Calculated values of minimum direct gap and ionisation energy for films with (11-20) faces

This table collects calculated values of minimum direct gap and ionisation energy for 9 films with (11-20) faces. The calculations used LDA as implemented in Quantum ESPRESSO.

```
crystal          crystal structure    film  minimum direct gap (eV)  ionisation energy (eV)
In3AsP2(11-20)                P3m1   6.3 Å                    0.745                   5.272
CsICl2(11-20)                 R-3m  15.0 Å                    2.239                   5.853
MgCdTe2(11-20)                P3m1   4.5 Å                    2.537                   5.963
CdHgAsI(11-20)                 R3m   4.4 Å                    2.430                   5.769
YAgSe2(11-20)                 P3m1   6.2 Å                    1.349                   5.176
InSb(11-20)               wurtzite  11.4 Å                    0.785                   4.879
GaBP2(11-20)                   R3m   5.2 Å                    0.821                   4.683
Ga3SbAsP(11-20)               P3m1   8.0 Å                    1.182                   5.048
NaSnP(11-20)                P6_3mc   3.8 Å                    0.723                   4.007
```

The ionisation energy and the minimum direct gap mostly rise together in this table. Compare In3AsP2(11-20) with GaBP2(11-20). The ionisation energy is 5.272 eV for In3AsP2(11-20) and 4.683 eV for GaBP2(11-20). The minimum direct gap, however, is 0.745 eV for In3AsP2(11-20) and 0.821 eV for GaBP2(11-20), so it is smaller for In3AsP2(11-20).